For 10 crystals of space group C2/m, I ran LDA calculations in SIESTA 5.4.2 and collected the effective hole mass, mean nearest-neighbour distance and minimum direct gap in the table below.

| crystal | hole mass (mₑ) | mean nearest-neighbour distance (Å) | minimum direct gap (eV) |
|---|---|---|---|
| GeSnBi4Te8 | 0.051 | 3.044 | 0.3 |
| GaSbS3 | 0.563 | 2.405 | 1.5 |
| Ga2SeS | 0.254 | 2.367 | 1.0 |
| Sr2ZrSnO6 | 2.148 | 2.143 | 3.8 |
| Mg5ZnO6 | 1.661 | 2.087 | 4.1 |
| ScAlN2 | 0.415 | 2.082 | 1.6 |
| LiScZr2O6 | 1.377 | 1.996 | 3.4 |
| NbInO4 | 2.774 | 1.938 | 3.7 |
| NbAlO4 | 2.683 | 1.850 | 3.7 |
| TiO2 | 3.711 | 1.839 | 3.0 |

There is a tendency for the minimum direct gap to be larger where the effective hole mass is larger. The trend breaks for TiO2 and Mg5ZnO6. Although TiO2 has the larger effective hole mass of the two (3.711 mₑ and 1.661 mₑ), its minimum direct gap is smaller, at 3.0 eV against 4.1 eV. Of these crystals, 6 contain oxygen. Their mean minimum direct gap is 3.6 eV, while the others have a mean of 1.1 eV. GeSnBi4Te8 sits at the low end with a minimum direct gap of 0.3 eV, and Mg5ZnO6 at the high end with 4.1 eV. Whether every one of these crystals can actually be made is not something these calculations tell you. Some are known only on paper.